Using VASP with SCAN, the volume per atom and density of states near the Fermi level were calculated for 8 crystals of two elements, and the results are collected in the table below.

| crystal | structure | volume per atom (Å³) | DOS within 0.2 eV of the Fermi level (states/eV per atom) |
|---|---|---|---|
| AlAg | WC type | 16.19 | 0.24 |
| GaAu | P4/nmm | 17.04 | 0.27 |
| GaPb | CsCl type | 24.99 | 0.44 |
| Li3As | Cu3Au type | 15.30 | 0.45 |
| FeNi3 | Cu3Au type | 10.70 | 0.57 |
| NbMo | Cmmm | 16.72 | 0.60 |
| TaAg | P4/nmm | 17.40 | 0.70 |
| NbW2 | cubic Laves | 17.14 | 1.06 |

GaPb has the largest volume per atom in the table (24.99 Å³), while the smallest volume per atom belongs to FeNi3 (10.70 Å³). Comparing the volume per atom with the density of states near the Fermi level does not show a clear pattern in this table. With 17.40 Å³ and 17.14 Å³, TaAg and NbW2 are very close in volume per atom. Their density of states near the Fermi level, however, is 0.70 states/eV per atom for TaAg and 1.06 states/eV per atom for NbW2.